### Calculated Young's modulus, formation energy, Debye temperature and bulk modulus of crystals that contain silicon

This table contains 10 crystals that contain silicon. Their Young's modulus, formation energy, Debye temperature and bulk modulus were computed in UPET 0.3.1 with PET-OMAD-S.

```
crystal      structure  Young's modulus (GPa)  formation energy (eV/atom)  elastic Debye temperature (K)  bulk modulus (GPa)
TiNbWSi6            P2                    298                      -0.581                          592.6                 170
NbW2Si4Ge2        C2/m                    337                      -0.362                          527.1                 186
TiSiSe          P4/nmm                    192                      -0.969                          498.9                 117
TaSiC2             R3m                    232                       0.065                          483.5                 205
Re2Si           I4/mmm                    357                      -0.285                          403.1                 301
Sc3GaSi          Pm-3m                     97                      -0.194                          398.2                  60
Ta2Nb2Si3Ge         Pm                    167                      -0.367                          345.7                 172
Zr2Si4Ge3C3       P3m1                     76                       0.072                          324.9                 106
Pt2SiGe         P2_1/c                    157                      -0.616                          282.9                 173
SiPb3            P-4m2                     29                       0.380                          121.0                  35
```

Of all entries, Re2Si has the highest Young's modulus, at 357 GPa, while SiPb3 has the lowest, at 29 GPa. Where the Young's modulus is higher, the bulk modulus is mostly higher too.

An exception is found in TiNbWSi6 and Pt2SiGe: the Young's modulus of TiNbWSi6 is higher (298 GPa against 157 GPa), yet its bulk modulus is lower (170 GPa against 173 GPa). Among the crystals, 3 contain niobium. Their mean Young's modulus is 267 GPa, against 163 GPa for the remainder.